### Minimum direct gap, electron affinity and ionisation energy across films that contain phosphorus

The table below lists 8 films that contain phosphorus with their minimum direct gap, electron affinity and ionisation energy, all calculated with PBE in VASP.

| crystal | crystal structure | film | minimum direct gap (eV) | electron affinity (eV) | ionisation energy (eV) |
|---|---|---|---|---|---|
| LiP5(100) | Pna2_1 | 5.2 Å | 0.7 | 3.894 | 4.568 |
| Al2GaIn2P5(11-20) | R3m | 8.0 Å | 1.7 | 4.043 | 5.466 |
| AlGaInP3(11-20) | P3m1 | 8.0 Å | 1.6 | 4.045 | 5.468 |
| GaIn5P6(10-10) | P31m | 6.2 Å | 1.4 | 4.186 | 5.419 |
| Al2GaAs2P(010) | – | 12 Å, P at the surface | 1.5 | 4.188 | 5.252 |
| Al5Sb2P3(11-20) | R3m | 8.2 Å | 1.1 | 4.229 | 5.118 |
| Al2GaAsP2(010) | Imm2 | 11.8 Å | 1.7 | 4.236 | 5.300 |
| ZnSnAsP(010) | Cc | 8.2 Å | 0.9 | 4.394 | 5.037 |

In this table the electron affinity and the ionisation energy show no clear relation.